The table below lists the Young's modulus and bulk modulus of 12 crystals that contain selenium, all calculated with r2SCAN+D3(BJ) in VASP 6.6.1.

```
crystal            Young's modulus (GPa)  bulk modulus (GPa)
Al3InSe4 (Cm)                      44.25               29.47
TeSe (C2)                          33.06               22.19
Bi2Se2S (R-3m)                     51.76               34.03
WSeS (Cm)                          94.66               56.41
Zr2SeS3 (P-3m1)                    61.45               36.78
BiSbSe2S (P2/m)                    52.66               34.34
Sb4Se3 (R-3m)                      53.72               36.11
Hg4SeS3 (Pm)                       27.58               23.93
WSe2 (R3m)                         90.26               53.20
RuSe2 (CdI2 type)                  52.33               64.59
HgSe (Pnma)                        24.96               21.71
Al2SeS (Cm)                        36.28               23.97
```

Crystals with a higher Young's modulus mostly have a higher bulk modulus as well, although this is a tendency rather than a strict rule. Compare Zr2SeS3 with RuSe2. Although Zr2SeS3 has the higher Young's modulus of the two (61.45 GPa against 52.33 GPa), its bulk modulus of 36.78 GPa is lower than the 64.59 GPa of RuSe2. BiSbSe2S (52.66 GPa) and RuSe2 (52.33 GPa) are close in Young's modulus, yet they stand well apart in bulk modulus, at 34.34 GPa and 64.59 GPa.